Crystals that contain silicon: minimum direct gap and effective electron mass

For 8 crystals that contain silicon, the minimum direct gap and effective electron mass were calculated in VASP at the BLYP level and are listed in the table. All calculations start from structures relaxed with PBE. The mean atomic mass is not a calculated result. It follows from the formula.

| crystal | structure | mean atomic mass (u) | minimum direct gap (eV) | electron mass (mₑ) |
|---|---|---|---|---|
| SiSn3O8 | Cmmm | 43 | 1.15 | 0.21 |
| Si3N4 | P6_3/m | 20 | 4.62 | 0.51 |
| Zr3Si3N8 | P-6 | 34 | 2.23 | 0.49 |
| Hf4SiGeSn2O16 | Pmmm | 55 | 1.95 | 0.36 |
| Hf3Si3N8 | P-6 | 52 | 2.39 | 0.45 |
| Si3N4 | P31c | 20 | 4.93 | 0.73 |
| Ti3Si3N8 | P-6 | 24 | 2.11 | 1.26 |
| TiSiC2 | P6_3mc | 25 | 1.27 | 0.73 |

The mean atomic mass mostly runs against the effective electron mass. A crystal whose effective electron mass is larger usually has a lower mean atomic mass. Ti3Si3N8 and Si3N4 (P6_3/m) break the pattern. Ti3Si3N8 has the larger effective electron mass, 1.26 mₑ to 0.51 mₑ, but its mean atomic mass is higher, 24 u to 20 u. Of all entries, Ti3Si3N8 reaches the largest effective electron mass with 1.26 mₑ, while SiSn3O8 stays at 0.21 mₑ, the smallest value listed.